Table: Young's modulus, volume per atom and transverse speed of sound of crystals that contain indium

Below are the Young's modulus, volume per atom and transverse speed of sound of 7 crystals that contain indium. All values come from PBEsol calculations run in the unnamed plane-wave code.

```
crystal            Young's modulus (GPa)  volume per atom (Å³)  transverse speed of sound (km/s)
Ga5InSb6 (P3m1)                     70.0                29.542                               2.2
AlIn3BiAs3 (Amm2)                   56.1                28.976                               1.9
In4Se3S (Pm)                        48.4                24.966                               1.8
Al3GaIn2P6 (Cm)                    105.7                21.915                               3.4
Ca2In2O5 (C2/c)                    127.3                13.560                               3.0
ScInO3 (R3c)                       187.0                12.143                               3.5
AlIn3N4 (R-3m)                     279.2                11.488                               3.8
```

Of the crystals in the table, Ga5InSb6 has the largest volume per atom, at 29.542 Å³, and AlIn3N4 has the smallest volume per atom, at 11.488 Å³. There is an inverse tendency: where the volume per atom is larger, the Young's modulus is usually lower. The tendency does not hold for Ga5InSb6 and In4Se3S. Although Ga5InSb6 has a larger volume per atom (29.542 Å³ against 24.966 Å³), its Young's modulus is higher (70.0 GPa against 48.4 GPa).